Computed longitudinal speeds of sound for a set of crystals of two elements

The table lists the longitudinal speeds of sound of 10 crystals of two elements, calculated with MACE-MPA-0 in MACE. Unlike the other columns, the mean atomic mass is determined by the composition alone and does not come from the calculations.

```
crystal             longitudinal speed of sound (km/s)  mean atomic mass (u)
FeAu7 (Fm-3m)                                     2.99                 179.3
Pd3Se2 (R32)                                      3.32                  95.4
TaAl3 (I4/mmm)                                    6.65                  65.5
HgTe (zinc blende)                                2.80                 164.1
SrPb3 (Cu3Au type)                                2.40                 177.3
NbAu (P4/nmm)                                     3.77                 144.9
BaPb5 (P6/mmm)                                    2.14                 195.6
Co3Pd (C2/m)                                      5.63                  70.8
Co4Pd (C2/m)                                      5.70                  68.4
NbAs2 (I4/mmm)                                    6.04                  80.9
```

For most crystals in the table, a higher mean atomic mass is accompanied by a lower longitudinal speed of sound. Against this tendency, the longitudinal speed of sound of FeAu7 (2.99 km/s) is higher than that of HgTe (2.80 km/s), even though the mean atomic mass of FeAu7 (179.3 u) is higher than that of HgTe (164.1 u). The highest longitudinal speed of sound in the table is found for TaAl3 (6.65 km/s), the lowest for BaPb5 (2.14 km/s).